# Computed band gap, lattice parameter b, density and lattice parameter a across crystals of space group C2 that contain fluorine

For 6 crystals of space group C2 that contain fluorine, band gap, lattice parameter b, density and lattice parameter a were calculated with VASP at the r2SCAN level, and the results are collected below.

```
crystal      band gap (eV)  b (Å)  density (g/cm³)    a (Å)
Sc2In2Sb3F3          0.000   6.36             4.81  12.0780
Sc2In2As3F3          0.525   6.06             4.55  11.7978
Sc2In2P3F3           0.729   5.94             3.83  11.6646
Sc2In2N3F3           2.139   5.19             5.10  10.6102
MgV2ZnF10            0.995   6.11             3.66   8.5040
MgZnFe2F10           2.040   6.10             3.78   8.4646
```

Where the lattice parameter a is larger, the band gap is usually smaller. The trend does not hold for Sc2In2N3F3 and MgV2ZnF10. Although Sc2In2N3F3 has the larger lattice parameter a (10.6102 Å against 8.5040 Å), its band gap is larger: 2.139 eV against 0.995 eV. In the series Sc2In2N3F3 10.6102 Å, Sc2In2P3F3 11.6646 Å, Sc2In2As3F3 11.7978 Å, Sc2In2Sb3F3 12.0780 Å, where one element moves down its group, the lattice parameter a rises at each step.

Whether each of these crystals can actually be made is not shown by such calculations. Some of them exist only on paper.